The minimum direct gaps given here for 7 crystals of four elements are computed values. They come from r2SCAN calculations carried out with VASP. Before these calculations, all structures had been relaxed with PBE. The mean atomic mass is not a calculated result. It follows directly from the chemical formula.

| crystal | minimum direct gap (eV) | mean atomic mass (u) |
|---|---|---|
| SnPbTeSe (P1) | 0.2 | 133.12 |
| KLiPdBr4 (Pmmm) | 1.2 | 67.44 |
| TlAg2AsO4 (I-42m) | 2.1 | 69.88 |
| Sr2ZrTiO6 (Fm-3m) | 2.9 | 41.03 |
| SrZr2PbO6 (Pmm2) | 3.8 | 57.33 |
| BaSr2Zr3O9 (P-3m1) | 4.0 | 48.68 |
| CsLiNb2O6 (R3) | 4.4 | 42.17 |

Of all crystals listed, CsLiNb2O6 has the largest minimum direct gap (4.4 eV). SnPbTeSe has the smallest minimum direct gap (0.2 eV). In this table, the minimum direct gap mostly falls as the mean atomic mass rises. A few crystals may depart from this. BaSr2Zr3O9 and Sr2ZrTiO6 run against this trend. BaSr2Zr3O9 has the higher mean atomic mass (48.68 u against 41.03 u). Yet its minimum direct gap is larger, at 4.0 eV against 2.9 eV. 3 crystals in the table contain zirconium. Their mean minimum direct gap is 3.6 eV. The remaining crystals average 2.0 eV.